Minimum direct gap, effective electron mass and formation energy of crystals of four elements: calculated values

This table collects minimum direct gap, effective electron mass and formation energy for 15 crystals of four elements, all obtained from r2SCAN calculations in VASP.

| crystal | minimum direct gap (eV) | electron mass (mₑ) | formation energy (eV/atom) |
|---|---|---|---|
| CuAg5As2S8 (C2) | 0.6 | 0.14 | −0.17 |
| Al2InSb2As (Cm) | 1.0 | 0.09 | −0.33 |
| Zn3Cd3SeS5 (P3m1) | 1.7 | 0.17 | −0.84 |
| ZrSi3Ge2N8 (Pm) | 2.9 | 0.61 | −0.92 |
| MgZnCd2Se4 (R3m) | 1.5 | 0.13 | −0.94 |
| YInAsN (P3m1) | 1.3 | 0.19 | −0.95 |
| Y2ScIn3N6 (C2) | 1.8 | 0.19 | −1.00 |
| YSc5In2N8 (R3m) | 1.7 | 0.49 | −1.59 |
| ThKCuS3 (Cmcm) | 2.3 | 1.03 | −1.71 |
| SiGeSn2O8 (C2) | 3.3 | 0.47 | −1.93 |
| LaCuTeO (P4/nmm) | 1.5 | 0.44 | −2.12 |
| ZrSnPb2O6 (I4/m) | 2.9 | 0.32 | −2.20 |
| Zr2HfPb3O9 (P3m1) | 3.5 | 0.36 | −2.80 |
| HfTiSi2O8 (Immm) | 1.8 | 0.90 | −3.14 |
| KNaBeF4 (P6_3) | 7.1 | 0.66 | −3.26 |

Sorting by formation energy shows a tendency: a higher formation energy is usually paired with a smaller minimum direct gap. Compare ZrSi3Ge2N8 and LaCuTeO. The formation energy is −0.92 eV/atom for ZrSi3Ge2N8 and −2.12 eV/atom for LaCuTeO, and the minimum direct gap is 2.9 eV for ZrSi3Ge2N8 and 1.5 eV for LaCuTeO. The crystal with the higher formation energy thus has the larger minimum direct gap, against the tendency.

CuAg5As2S8 has the highest formation energy in the table, −0.17 eV/atom, and KNaBeF4 the lowest, −3.26 eV/atom. For the 3 crystals that contain arsenic, the mean formation energy is −0.48 eV/atom, compared with −1.87 eV/atom for the others.